## Minimum direct gap, ionisation energy, energy above the bulk and electron affinity in sheets that contain tungsten

This entry lists 13 sheets that contain tungsten together with their minimum direct gap, ionisation energy, energy above the bulk and electron affinity, which I obtained from rev-vdW-DF2 calculations in Quantum ESPRESSO.

```
crystal            form  minimum direct gap (eV)  ionisation energy (eV)  energy above the bulk (J/m²)  electron affinity (eV)
WMoTe4         3 layers                     0.95                     5.0                          0.35                     4.1
W2SeS3         4 layers                     1.48                     5.0                          0.38                     4.0
WMoTe2Se2  single layer                     1.28                     5.1                          0.37                     3.8
WSe2           4 layers                     1.54                     5.1                          0.37                     4.0
WMoSe4         2 layers                     1.34                     5.3                          0.37                     4.1
WS2            2 layers                     1.85                     5.6                          0.38                     4.2
WS3        single layer                     1.08                     5.9                          0.30                     4.9
WMoS4      single layer                     1.77                     6.0                          0.37                     4.3
WO2            4 layers                     1.59                     6.4                          0.34                     5.2
WBr2O2     single layer                     0.78                     6.9                          0.11                     6.3
WMoBr4O4   single layer                     1.04                     7.0                          0.12                     6.0
CrWO6      single layer                     0.20                     8.7                          0.42                     8.5
WO2F2          3 layers                     3.76                     8.9                          0.29                     6.4
```

In this set the minimum direct gap is smallest for CrWO6 (0.20 eV) and largest for WO2F2 (3.76 eV). There is no clear tendency linking the electron affinity to the minimum direct gap among these crystals.